Table of point defects in crystals that contain bismuth with computed maximum gap near the Fermi level and distance to the site's neighbours

We computed maximum gap near the Fermi level and distance to the site's neighbours with PBE in VASP for 13 point defects in crystals that contain bismuth, and the table gives the results.

| crystal | crystal structure | defect | max. gap near the Fermi level (eV) | mean distance to neighbours (Å) |
|---|---|---|---|---|
| BiSb3Te6 | – | I-doped, sheet, cell of 20 atoms | 0.6 | 3.2503 |
| BaMg2Bi2 | P-3m1 | K-doped, cell of 30 atoms | 0.5 | 3.5937 |
| Bi2Se3 | – | 4.76% Cl, sheet | 0.8 | 3.2057 |
| ScFeBi2O6 | R3 | Ni-doped, cell of 40 atoms | 0.6 | 2.0250 |
| NaBiO3 | R-3 | Mg-doped, cell of 30 atoms | 0.7 | 2.2074 |
| BiSbTe3 | – | 12.5% Si, sheet | 0.4 | 2.9069 |
| VBi2AsO8 | I-4 | Cd-doped, cell of 24 atoms | 2.3 | 2.4628 |
| LiBiO3 | R-3c | 16.7% N | 1.8 | 2.1745 |
| ScAl2BiO6 | R3 | Cd-doped, cell of 40 atoms | 3.4 | 2.3941 |
| BiFeO3 | R3c | Sn-doped, cell of 30 atoms | 0.5 | 2.1586 |
| Bi2Sb4Te3Se6 | – | P-doped, sheet, cell of 30 atoms | 0.8 | 2.6511 |
| Bi3SbTe6 | – | Se-doped, sheet, cell of 20 atoms | 0.8 | 3.1631 |
| CuBiSeO | P4/nmm | S-doped, cell of 32 atoms | 0.3 | 2.3786 |

The distance to the site's neighbours and the maximum gap near the Fermi level appear to vary independently across this table. For the maximum gap near the Fermi level, the extremes are Cd-doped ScAl2BiO6 (3.4 eV) and S-doped CuBiSeO (0.3 eV).